**Exercise: maximum atomic spin moment and density of states near the Fermi level for crystals that contain platinum**

The table holds calculated maximum atomic spin moment and density of states near the Fermi level for 14 crystals that contain platinum. The method was PBE, and the program was VASP 6.6.1. All structures were first relaxed. This was done with PBEsol. Unlike the other values, the mean atomic mass follows directly from the formula. Whether all of these crystals can be made is not shown by calculations of this kind. Some exist only on paper.

| crystal | structure | mean atomic mass (u) | max. spin moment of an atom (μB) | DOS within 0.2 eV of the Fermi level (states/eV per atom) |
|---|---|---|---|---|
| MnGaPt | P6_3/mmc | 106.6 | 3.29 | 0.58 |
| MnCoNiPt | Pmmm | 91.9 | 2.90 | 1.07 |
| Fe2CoPt2Ir3 | Pmm2 | 142.2 | 2.90 | 1.03 |
| FePt | P4/mmm | 125.5 | 2.85 | 0.63 |
| Fe3CoPt2 | P3m1 | 102.8 | 2.75 | 1.16 |
| MnFeNiPt | Pmmm | 91.1 | 2.72 | 1.13 |
| FeCo6Pt | P4/mmm | 75.6 | 2.56 | 1.15 |
| CoNi6Pt | P4/mmm | 75.8 | 1.78 | 1.44 |
| Co2Ni5Pt | P4/mmm | 75.8 | 1.71 | 1.44 |
| Co2NiPt | Cmmm | 92.9 | 1.70 | 1.08 |
| CoPtB | Fmmm | 88.3 | 1.11 | 0.98 |
| NiPt3 | C2/c | 161.0 | 0.83 | 1.57 |
| Ni5Pd2Pt | P4/mmm | 87.7 | 0.75 | 1.56 |
| AlNi6Pt | P4/mmm | 71.8 | 0.34 | 1.40 |

There is a trend. A higher density of states near the Fermi level tends to go with a smaller maximum atomic spin moment. The trend fails for Fe3CoPt2 and CoPtB. Their density of states near the Fermi level values are 1.16 states/eV per atom and 0.98 states/eV per atom. Their maximum atomic spin moment values are 2.75 μB and 1.11 μB. The maximum atomic spin moment of Fe3CoPt2 is larger, although its density of states near the Fermi level is higher. A similar density of states near the Fermi level does not mean a similar maximum atomic spin moment. MnCoNiPt and Co2NiPt show this. Their density of states near the Fermi level values are 1.07 states/eV per atom and 1.08 states/eV per atom. Their maximum atomic spin moment values are 2.90 μB and 1.70 μB. Split the table in two. The 8 crystals that contain nickel have a mean density of states near the Fermi level of 1.34 states/eV per atom. The rest have 0.92 states/eV per atom. NiPt3 has the highest density of states near the Fermi level in the table, 1.57 states/eV per atom. The lowest density of states near the Fermi level belongs to MnGaPt, with 0.58 states/eV per atom.